## Table of elastic constant C11 and basal-plane Drude plasma energy: crystals that contain tantalum

This table covers 7 crystals that contain tantalum. Their elastic constant C11 and basal-plane Drude plasma energy come from PBEsol calculations run in the unnamed plane-wave code.

| crystal | structure | C11 (GPa) | basal-plane Drude plasma energy (eV) |
|---|---|---|---|
| TaNbMo2 | P4/mmm | 414.09 | 8.1 |
| TaNbP2 | P4/mmm | 295.27 | 8.0 |
| TaMo2 | CdI2 type | 398.36 | 7.5 |
| TaAlIr2 | P4/mmm | 489.61 | 6.7 |
| TaMoC2 | P-6m2 | 573.88 | 5.2 |
| TaNb2CN2 | P-6m2 | 587.89 | 4.7 |
| TaCuIr2 | P4/mmm | 416.99 | 3.7 |

In most pairs, the crystal with the higher basal-plane Drude plasma energy has the lower elastic constant C11. TaMoC2 and TaCuIr2 run against this tendency: TaMoC2 has the higher basal-plane Drude plasma energy (5.2 eV against 3.7 eV), yet its elastic constant C11 is higher, 573.88 GPa against 416.99 GPa.

TaNbMo2 and TaNbP2 have nearly the same basal-plane Drude plasma energy, 8.1 eV and 8.0 eV, but clearly different elastic constants C11: 414.09 GPa and 295.27 GPa. The highest elastic constant C11 in the table belongs to TaNb2CN2, at 587.89 GPa, and the lowest to TaNbP2, at 295.27 GPa.